# Tungsten vacancies in crystals that contain sulfur and their calculated defect formation energy and maximum shift of a host atom

For 6 tungsten vacancies in crystals that contain sulfur, the defect formation energy and maximum shift of a host atom were calculated with PBEsol, using the unnamed code, and the results are collected in the table.

| crystal | defect | defect formation energy (eV) | max. shift of a host atom (Å) |
|---|---|---|---|
| NbWSe2S2 | W vacancy, sheet, cell of 35 atoms | 5.12 | 0.275 |
| ReW2MoS8 | W vacancy, sheet, cell of 35 atoms | 3.84 | 0.182 |
| NbW2Se3S3 | W vacancy (site 2 of 2), sheet, cell of 26 atoms | 5.31 | 0.105 |
| WSeS | W vacancy, sheet, cell of 35 atoms | 6.21 | 0.087 |
| WMoS4 | W vacancy, sheet, cell of 35 atoms | 7.40 | 0.051 |
| HfWTe3S | W vacancy, sheet, cell of 35 atoms | 2.10 | 0.374 |

The highest defect formation energy in this set belongs to the W vacancy in WMoS4 (7.40 eV) and the lowest to the W vacancy in HfWTe3S (2.10 eV). As a rule, where the maximum shift of a host atom is larger, the defect formation energy is lower. The W vacancy in NbWSe2S2 and the W vacancy in ReW2MoS8 go against this tendency: the W vacancy in NbWSe2S2 has the larger maximum shift of a host atom (0.275 Å against 0.182 Å), yet its defect formation energy is higher, 5.12 eV against 3.84 eV. In these calculations the defects carry no charge. The energies assume that atoms are exchanged with the pure elements.